## Calculated band gaps of crystals of space group Cm that contain arsenic

For 6 crystals of space group Cm that contain arsenic I ran r2SCAN calculations in GPAW 26.7.0. The table shows the resulting band gaps. I didn't compute the mean atomic mass. It is simply worked out from the formula.

```
crystal      mean atomic mass (u)  band gap (eV)
In4SbAs3                    100.7          0.000
Cd2GeSnAsP3                  73.0          0.000
InBAs2                       68.9          0.000
AlGa5Sb4As2                  84.4          0.438
GaBAs2                       57.6          0.524
AlBAs2                       46.9          0.742
```

In general, the mean atomic mass goes down as the band gap goes up. Where the band gap is larger, the mean atomic mass tends to be lower. It doesn't hold for every pair. For AlGa5Sb4As2 I get a band gap of 0.438 eV and a mean atomic mass of 84.4 u, for InBAs2 a band gap of 0.000 eV and a mean atomic mass of 68.9 u, so AlGa5Sb4As2 has the larger band gap but its mean atomic mass is higher. Averaged over the 3 crystals that contain boron, the band gap is 0.422 eV. For the rest it is 0.146 eV. The band gap drops steadily along AlBAs2 0.742 eV, GaBAs2 0.524 eV, InBAs2 0.000 eV, where the only change is one element moving down the group.